Net spin moments per atom calculated for crystals of three elements

The net spin moments per atom of 8 crystals of three elements, calculated at the WC level with FLEUR, are listed in the table. Structural relaxation was performed separately, using PBEsol, before the properties were computed. Unlike the other quantities, the mean atomic mass is fixed by the chemical formula and requires no calculation.

| crystal | structure | net moment per atom (μB) | mean atomic mass (u) |
|---|---|---|---|
| Ti3VO8 | Cmmm | 0.083 | 27 |
| Li3GdAg4 | Im-3m | 0.899 | 76 |
| Fe2Co3Pt3 | R-3m | 1.509 | 109 |
| MnCoNi2 | Pmmm | 0.000 | 58 |
| Fe3Co2Ni | P4/mmm | 2.045 | 57 |
| V2Cu3Ir3 | P-4m2 | 0.178 | 109 |
| Ce2GdO3 | P-3m1 | 1.123 | 81 |
| CoNi2Pd3 | Amm2 | 0.732 | 83 |

The net spin moments per atom are not ordered in any evident manner by the mean atomic masses. The upper end of the net spin moment per atom range is occupied by Fe3Co2Ni (2.045 μB) and the lower end by MnCoNi2 (0.000 μB). Although the mean atomic masses of MnCoNi2 and Fe3Co2Ni are almost equal, at 58 u and 57 u, their net spin moments per atom differ markedly, at 0.000 μB and 2.045 μB.